## Crystals that contain cobalt and their calculated densities of states near the Fermi level

What you see in the table are the densities of states near the Fermi level of 11 crystals that contain cobalt, calculated with revPBE using SIESTA 5.4.2. The crystal structures were relaxed beforehand with PBE, and these calculations start from those structures. The column with the mean atomic mass needs no calculation at all. You can read it off the formula.

```
crystal	DOS within 0.2 eV of the Fermi level (states/eV per atom)	mean atomic mass (u)
Co3Ni2Pt3 (R3m)	1.21	109.9
Ta2Co (I4/mcm)	0.88	140.3
Mn6Co2CN (P4/mmm)	0.88	47.4
Sc2Co2N3Cl3 (P-6m2)	0.79	35.6
Co3Cu2Pt3 (R3m)	0.77	111.1
La2MnCoO6 (Fm-3m)	0.48	48.8
Co2RuSi6 (Immm)	0.46	43.0
TiCoNiSi3 (R3m)	0.46	41.6
CoNiSi2 (P2_1)	0.42	43.4
Co2PtSi6 (Immm)	0.30	53.5
CoNiIrSi6 (I4mm)	0.28	53.2
```

Of all the crystals here, Co3Ni2Pt3 has the highest density of states near the Fermi level, at 1.21 states/eV per atom, and CoNiIrSi6 has the lowest, at 0.28 states/eV per atom. If you look for a relation between the mean atomic mass and the density of states near the Fermi level here, you won't find a clear one.

These results say nothing about whether every crystal here can be made. Some are known only on paper.